# Results for crystals that contain beryllium: band gap, density and volume per atom

Using GPAW 26.7.0 at the rSCAN level, we obtain the band gap, density and volume per atom of 12 crystals that contain beryllium, listed in the table. Unlike the other columns, the mean atomic mass results from the formula alone.

```
crystal               mean atomic mass (u)  band gap (eV)  density (g/cm³)  volume per atom (Å³)
BeTe (zinc blende)                      68            2.3              5.0                  22.6
LiBeAs (P4/nmm)                         30            1.4              3.5                  14.5
ZnBeS2 (P3m1)                           35            3.6              3.4                  16.9
LaYBe3As4 (P-6m2)                       62            0.0              4.4                  23.1
BeS (zinc blende)                       21            3.6              2.4                  14.4
Be2TeS (P-4m2)                          44            2.0              4.0                  18.3
Be4TeS3 (P-43m)                         32            2.2              3.3                  16.3
Be4Te3S (P-43m)                         56            2.2              4.6                  20.4
Be2SeS (P-4m2)                          32            3.0              3.4                  15.8
Be2Ge (antifluorite)                    30            0.0              3.9                  12.9
LiBeSb (P4/nmm)                         46            0.9              4.2                  18.2
LiBeP (P4/nmm)                          16            1.5              2.0                  13.1
```

- The volume per atom is largest for LaYBe3As4, at 23.1 Å³, and smallest for Be2Ge, at 12.9 Å³.
- The volume per atom and the mean atomic mass tend to move together: where the volume per atom is larger, the mean atomic mass is usually higher too.
- A comparison of BeS and Be2Ge runs against this tendency. BeS has the larger volume per atom of the two (14.4 Å³ against 12.9 Å³), while its mean atomic mass (21 u) is lower than that of Be2Ge (30 u).
- Along the series LiBeP 13.1 Å³, LiBeAs 14.5 Å³, LiBeSb 18.2 Å³, where only one element moves down its group, the volume per atom rises at each step.
- Grouping the 4 crystals that contain tellurium gives a mean volume per atom of 19.4 Å³. Outside this group the mean is 16.1 Å³.